Listed here are 10 crystals that contain ruthenium with their density, formation energy and mean nearest-neighbour distance. I obtained every value from r2SCAN calculations run in VASP.

```
crystal      structure  density (g/cm³)  formation energy (eV/atom)  mean nearest-neighbour distance (Å)
Ba3CaRu2Se9      P-3m1             5.61                       -1.11                                2.695
Sr2RuO4         I4/mmm             5.93                       -2.37                                2.119
Al4NiCuRhRu         Pm             7.02                       -0.74                                2.527
La2AlRuO6       P4/mmm             7.18                       -2.99                                2.056
IrRu3O8           P2/m             8.21                       -1.16                                1.940
Ti2NbRu3        P4/mmm             9.15                       -0.66                                2.669
RuPbO3        P6_3/mmc             9.39                       -1.10                                2.115
TiAlIrRu          P4mm            10.91                       -1.01                                2.613
Hf2Ru3N5        I4/mmm            11.46                       -0.52                                2.143
Ta4RuOs3            C2            18.03                       -0.25                                2.695
```

The formation energy ranges from -2.99 eV/atom for La2AlRuO6 to -0.25 eV/atom for Ta4RuOs3. On the whole, the density rises with the formation energy, though not for every pair. Ba3CaRu2Se9 goes against this. Its formation energy is higher than that of La2AlRuO6 (-1.11 eV/atom against -2.99 eV/atom), yet its density is lower (5.61 g/cm³ against 7.18 g/cm³). I find a mean formation energy of -1.91 eV/atom for the 4 crystals that contain oxygen and of -0.72 eV/atom for the remainder.